## Crystals of three elements, computed density, mean nearest-neighbour distance and density of states near the Fermi level

The table lists the density, mean nearest-neighbour distance and density of states near the Fermi level of 10 crystals of three elements, calculated with rev-vdW-DF2 in CP2K.

| crystal | structure | density (g/cm³) | mean nearest-neighbour distance (Å) | DOS within 0.2 eV of the Fermi level (states/eV per atom) |
|---|---|---|---|---|
| SiSnTe | P4/nmm | 5.73 | 2.9531 | 0.4 |
| Li2AgSn | F-43m | 5.50 | 2.8671 | 0.3 |
| ZrSiTe | P4/nmm | 6.10 | 2.7984 | 0.2 |
| ZrVW | Imma | 10.42 | 2.7852 | 1.1 |
| HfTaSe4 | P-6m2 | 8.06 | 2.6513 | 0.5 |
| HfTiSi | P-62m | 8.22 | 2.6485 | 0.6 |
| ReMoSe4 | Cm | 7.94 | 2.5313 | 0.4 |
| ReWO6 | P4/mmm | 7.18 | 1.8791 | 0.2 |
| HfSiC2 | Pmm2 | 7.69 | 1.8348 | 0.4 |
| TiSi2C3 | Imm2 | 3.41 | 1.8060 | 0.4 |

In most cases, the density of states near the Fermi level is higher where the density is higher. ReWO6 has a higher density than TiSi2C3 (7.18 g/cm³ against 3.41 g/cm³). Its density of states near the Fermi level is nevertheless lower: 0.2 states/eV per atom against 0.4 states/eV per atom.